**Computed defect formation energy and gap between filled and empty levels for point defects in crystals that contain magnesium**

For 11 point defects in crystals that contain magnesium, I calculated the defect formation energy and gap between filled and empty levels with r2SCAN as implemented in the unnamed plane-wave code. The results are collected in the following table.

```
crystal      crystal structure                                               defect  defect formation energy (eV)  gap between filled and empty levels (eV)
MgCdSe2                    R3m                  Cd-on-Mg antisite, cell of 28 atoms                          1.40                                      1.79
MgZn7O8                   Amm2           Zn vacancy (site 2 of 4), cell of 31 atoms                          6.07                                      0.00
MgZn3O4                   P3m1                  Zn-on-Mg antisite, cell of 32 atoms                          2.44                                      1.60
Mg2ZnCdO4               P4/mmm  O vacancy (next to 2 Cd and 4 Mg), cell of 31 atoms                          4.48                                      1.74
MgTiO3                    C2/m            O vacancy (4-fold site), cell of 29 atoms                          6.01                                      0.81
Mg5ZnO6                     Cm           Mg vacancy (site 4 of 5), cell of 35 atoms                          8.75                                      0.00
MgZn3Cd2O6                  Cm                     O interstitial, cell of 37 atoms                          0.77                                      1.13
Ba3MgTaNbO9               P3m1                    Ba interstitial, cell of 31 atoms                          8.43                                      0.20
Mg2SnPbSe4                Pmm2           Se vacancy (site 1 of 4), cell of 31 atoms                          3.15                                      0.57
MgMnTeO6                  P312                          O vacancy, cell of 26 atoms                          3.10                                      1.11
MgZnSn2O6                   R3           Sn vacancy (site 1 of 2), cell of 39 atoms                         10.66                                      0.00
```

- The lowest defect formation energy in this set is that of the O interstitial in MgZn3Cd2O6 (0.77 eV), and the highest is that of the Sn vacancy in MgZnSn2O6 (10.66 eV).
- There is a general tendency for the defect formation energy to be lower when the gap between filled and empty levels is larger.
- The tendency does not hold for the O vacancy in Mg2ZnCdO4 and the O interstitial in MgZn3Cd2O6. The gap between filled and empty levels of the O vacancy in Mg2ZnCdO4 is larger (1.74 eV, against 1.13 eV for the O interstitial in MgZn3Cd2O6). Its defect formation energy is higher (4.48 eV, against 0.77 eV).